Calculations with PBEsol, carried out in GPAW, give the degree of spin polarisation near the Fermi level and net spin moment per atom of the 10 crystals that contain copper listed below. Structural relaxation had already been done with PBE, and the calculations use those structures. As for the mean atomic mass, it follows from the formula rather than from the calculations.

```
crystal             degree of spin polarisation (%)  net moment per atom (μB)  mean atomic mass (u)
Co3Cu (Cu3Au type)                            74.08                       1.3                  60.1
Mn3CuAu2Sn2 (Amm2)                            35.02                       1.3                 107.5
Co2Cu (I4/mcm)                                70.92                       1.1                  60.5
Co3NiCu2 (Cm)                                 66.34                       0.9                  60.4
CoCu (I4_1/amd)                               66.09                       0.8                  61.2
CoCuPt (P3m1)                                 62.49                       0.7                 105.9
Co3Cu3Sn2 (R-3m)                              44.77                       0.4                  75.6
Co3Cu5Ru2 (P-6m2)                             14.33                       0.4                  69.7
CrCuWS4 (P2/m)                                18.08                       0.2                  61.1
Al2CoCu (P-6m2)                                8.56                       0.2                  44.1
```

Of all the entries, Co3Cu reaches the highest degree of spin polarisation near the Fermi level and Al2CoCu the lowest degree of spin polarisation near the Fermi level, at 74.08 % and 8.56 % respectively. On the whole, a larger net spin moment per atom goes with a higher degree of spin polarisation near the Fermi level in this table. Compared with CoCu, Mn3CuAu2Sn2 has the larger net spin moment per atom (1.3 μB against 0.8 μB). Even so, its degree of spin polarisation near the Fermi level is lower: 35.02 % against 66.09 %.